### Results for crystals that contain copper: volume per atom, formation energy and effective hole mass

Listed below are 6 crystals that contain copper with their volume per atom, formation energy and effective hole mass. All values were calculated with PBE in GPAW.

| crystal | structure | volume per atom (Å³) | formation energy (eV/atom) | hole mass (mₑ) |
|---|---|---|---|---|
| CuBS2 | I-42d | 14.360 | -0.35 | 0.7 |
| Al2CuAgS4 | I-4 | 20.245 | -0.78 | 0.9 |
| NaCuTe | P4/nmm | 23.123 | -0.48 | 0.2 |
| TaCu2AgTe2S2 | P2 | 26.240 | -0.44 | 0.6 |
| CsCu3S2 | P-3m1 | 28.770 | -0.56 | 0.8 |
| CuAuI2 | P3m1 | 31.799 | -0.13 | 0.2 |

The formation energy is highest for CuAuI2 (-0.13 eV/atom) and lowest for Al2CuAgS4 (-0.78 eV/atom). Where the effective hole mass is larger, the formation energy is mostly lower. This does not hold for CuBS2 and NaCuTe. The effective hole mass of CuBS2 is larger (0.7 mₑ against 0.2 mₑ), but its formation energy is higher, at -0.35 eV/atom against -0.48 eV/atom.